# Results for minimum optical phonon frequencies of crystals that contain antimony

The minimum optical phonon frequencies of 6 crystals that contain antimony have been calculated with LDA, using SIESTA 5.4.2. The results are collected in the following table. Unlike the other columns, the mean atomic mass follows directly from the formula.

| crystal | structure | mean atomic mass (u) | min. optical phonon at Γ (cm⁻¹) |
|---|---|---|---|
| BSbN2 | P-6m2 | 40.15 | -431.3 |
| AlBSb2 | P3m1 | 70.33 | 50.6 |
| Li2RuSb2 | Cmcm | 71.69 | -46.9 |
| Ga4Sb3P | P-43m | 84.39 | 58.4 |
| InSbTe2S | R3m | 104.77 | 56.6 |
| BiSbTe2S | R3m | 123.60 | 52.2 |

- The lowest minimum optical phonon frequency was calculated for BSbN2 and the highest for Ga4Sb3P, with values of -431.3 cm⁻¹ and 58.4 cm⁻¹ respectively.
- Where the mean atomic mass is higher, the minimum optical phonon frequency is mostly higher too.
- One exception is given by BiSbTe2S, whose mean atomic mass (123.60 u) is higher than that of Ga4Sb3P (84.39 u) while its minimum optical phonon frequency (52.2 cm⁻¹) is lower than that of Ga4Sb3P (58.4 cm⁻¹).

The phonon frequencies are tabulated with imaginary frequencies given a negative sign. An imaginary frequency signals that the structure, as set up, is not stable.